## Results for films that contain germanium: density of states near the Fermi level and work function

Here we summarize optB88-vdW calculations in CP2K of the density of states near the Fermi level and work function for 11 films that contain germanium. All calculations start from structures relaxed with PBEsol.

```
crystal          crystal structure                    film  DOS within 0.2 eV of the Fermi level (states/eV per atom)  work function (eV)
Pt2Ge3(100)                   Pnma                   8.2 Å                                                      0.573                 5.0
SrNi2Ge2(101)               I4/mmm                  11.5 Å                                                      0.658                 4.5
TiSiGe(110)                   F222                   8.4 Å                                                      0.551                 4.0
RhGe(100)                     Pnma                   8.5 Å                                                      0.650                 4.8
BaCaGeSn(010)                    –  9 Å, Ba at the surface                                                      0.642                 3.0
Ta3Si2Ge4(001)                  C2                   6.7 Å                                                      0.897                 4.5
Ca2GeSn(010)                     –  9 Å, Ca at the surface                                                      0.658                 3.6
Pt2SiGe(010)                P2_1/m                   7.3 Å                                                      0.382                 4.9
Zr2SiGe(010)                Pmn2_1                  21.0 Å                                                      0.420                 3.0
NiPd2IrGe2(001)              P-4m2                  12.7 Å                                                      0.460                 4.8
MoSiGe(110)                   I4mm                   9.2 Å                                                      0.537                 4.5
```

In this table, Ta3Si2Ge4(001) has the highest density of states near the Fermi level, at 0.897 states/eV per atom, and Pt2SiGe(010) the lowest, at 0.382 states/eV per atom. The work function and the density of states near the Fermi level do not show any clear connection across these crystals.